I ran PET-MAD-S 1.6 calculations in UPET 0.3.1 for 18 films that contain gallium, and the table gives the surface energy and mean nearest-neighbour distance that came out of them.

```
crystal             crystal structure    film  surface energy (J/m²)  mean nearest-neighbour distance (Å)
Ga3Sb2As(010)                    Imm2  12.7 Å                   0.55                                2.524
Ga3Pt2(0001)                    P-3m1   5.2 Å                   1.15                                2.566
GaInSbAs(100)                    Pmm2   6.6 Å                   0.55                                2.606
GaIn2As2P(010)                     Cm   4.2 Å                   0.53                                2.421
GaHg(001)                       P2_13  11.4 Å                  -0.03                                2.719
Al2Ga2C3(11-20)                  R-3m   6.7 Å                   1.78                                1.957
Ga5Mo2(100)                    P4/mbm  13.7 Å                   1.65                                2.612
SrGaCu2(11-20)                   R-3m   8.4 Å                   1.08                                2.582
GaNiPdAs(010)                  Pmn2_1  11.3 Å                   1.30                                2.396
Ti6Al5Ga(001)                    C2/m  17.8 Å                   1.91                                2.784
AlGa4As5(100)                    Imm2   8.1 Å                   0.71                                2.435
AlGa4N5(100)                      I-4   7.1 Å                   3.71                                1.841
AlGaSbP(11-20)                   P3m1   4.1 Å                   0.45                                2.375
GaAgBrN(11-20)                    R3m   6.7 Å                   0.44                                2.117
GaSnTe2(110)                   P4/mmm   9.1 Å                   0.26                                2.960
Ga5As4P(11-20)                    R3m   4.0 Å                   0.58                                2.376
Al2Ga2InAs5(11-20)                R3m   6.1 Å                   0.74                                2.459
Al2Ga3As5(100)                   Imm2   8.1 Å                   0.74                                2.436
```

I find the highest surface energy for AlGa4N5(100), 3.71 J/m², and the lowest for GaHg(001), -0.03 J/m². The surface energy and the mean nearest-neighbour distance do not appear to be related in any clear way here.